**Table of volumes per atom for crystals of space group P2/m that contain copper**

For 13 crystals of space group P2/m that contain copper, the volumes per atom below were calculated with EAM in LAMMPS. Mean atomic masses are taken from the formula and were not calculated.

```json
[
  {"crystal": "Cu2AgPt", "volume per atom (Å³)": 13.646, "mean atomic mass (u)": 108},
  {"crystal": "CoCu3Au2", "volume per atom (Å³)": 13.501, "mean atomic mass (u)": 107},
  {"crystal": "NiCu2Au", "volume per atom (Å³)": 13.020, "mean atomic mass (u)": 96},
  {"crystal": "Co2CuPt", "volume per atom (Å³)": 11.871, "mean atomic mass (u)": 94},
  {"crystal": "Cu5Au", "volume per atom (Å³)": 12.498, "mean atomic mass (u)": 86},
  {"crystal": "NiCu2Ag", "volume per atom (Å³)": 13.339, "mean atomic mass (u)": 73},
  {"crystal": "NiCu5", "volume per atom (Å³)": 11.681, "mean atomic mass (u)": 63},
  {"crystal": "CoCu", "volume per atom (Å³)": 11.435, "mean atomic mass (u)": 61},
  {"crystal": "CoNiCu2", "volume per atom (Å³)": 11.514, "mean atomic mass (u)": 61},
  {"crystal": "NiCu", "volume per atom (Å³)": 11.475, "mean atomic mass (u)": 61},
  {"crystal": "Co2NiCu", "volume per atom (Å³)": 11.232, "mean atomic mass (u)": 60},
  {"crystal": "CoNi2Cu", "volume per atom (Å³)": 11.168, "mean atomic mass (u)": 60},
  {"crystal": "Fe2CoCu", "volume per atom (Å³)": 11.582, "mean atomic mass (u)": 59}
]
```

The largest volume per atom belongs to Cu2AgPt, the smallest to CoNi2Cu. The mean atomic mass tends to be higher where the volume per atom is larger.

One exception: Fe2CoCu has a larger volume per atom than CoCu (11.582 Å³ against 11.435 Å³), while its mean atomic mass is lower (59 u against 61 u). Likewise, NiCu2Ag has a larger volume per atom than Co2CuPt (13.339 Å³ against 11.871 Å³), while its mean atomic mass is lower: 73 u against 94 u.